Each row of the table corresponds to one of 13 point defects in crystals that contain oxygen and gives its distance to the site's neighbours and change in volume per atom. The values were calculated with PET-OMAD-S+D3(BJ) using UPET 0.3.1.

| crystal | crystal structure | defect | mean distance to neighbours (Å) | change in volume (%) |
|---|---|---|---|---|
| GeO2 | P4_2/mnm | 25% F, −1.6% biaxial strain in the (001) plane | 2.052 | 9.66 |
| Bi2S2O | P4/nmm | 12.5% Te | 2.947 | 4.76 |
| Bi2SiO5 | Cmc2_1 | S-doped, cell of 32 atoms | 2.052 | 3.37 |
| CaMg3O8 | R-3 | Na-doped, cell of 48 atoms | 2.234 | 1.14 |
| Ba2ZrTiO6 | Fm-3m | Ta-doped, cell of 40 atoms | 1.978 | 1.09 |
| BaSrZr2O6 | Imm2 | 8.33% F | 2.188 | 0.86 |
| LiAlO2 | P4_12_12 | 6.25% Mg | 1.976 | 0.84 |
| MgZn3Cd2O6 | C2 | 12.5% Sb | 2.121 | 0.51 |
| GaInO3 | R32 | 4.17% H | 1.958 | 0.49 |
| Mg2ZnCdO4 | Amm2 | In-doped, cell of 32 atoms | 2.069 | 0.23 |
| ZnGaNO | Pca2_1 | Ge-doped, cell of 32 atoms | 1.854 | 0.15 |
| Cu2O | Pn-3m | 25% N | 1.790 | -0.67 |
| Ba2HfPbO6 | P4/mmm | Ni-doped, cell of 40 atoms | 1.940 | -3.74 |

Of all entries, GeO2 with 25% F has the largest change in volume per atom, at 9.66 %, while Ni-doped Ba2HfPbO6 has the smallest change in volume per atom, at -3.74 %. In general, the change in volume per atom follows the distance to the site's neighbours: where the distance to the site's neighbours is larger, the change in volume per atom is usually larger too. Set against GeO2 with 25% F, BaSrZr2O6 with 8.33% F breaks the pattern: with 2.188 Å its distance to the site's neighbours is larger than the 2.052 Å of GeO2 with 25% F, but with 0.86 % its change in volume per atom is smaller than the 9.66 % of GeO2 with 25% F. The same kind of departure appears when MgZn3Cd2O6 with 12.5% Sb is compared with Ta-doped Ba2ZrTiO6. The distance to the site's neighbours of MgZn3Cd2O6 with 12.5% Sb is larger, at 2.121 Å versus 1.978 Å, while its change in volume per atom is smaller, at 0.51 % versus 1.09 %. With distances to the site's neighbours of 2.052 Å and 2.069 Å, GeO2 with 25% F and In-doped Mg2ZnCdO4 are almost alike in this respect, yet their changes in volume per atom differ clearly, at 9.66 % and 0.23 %.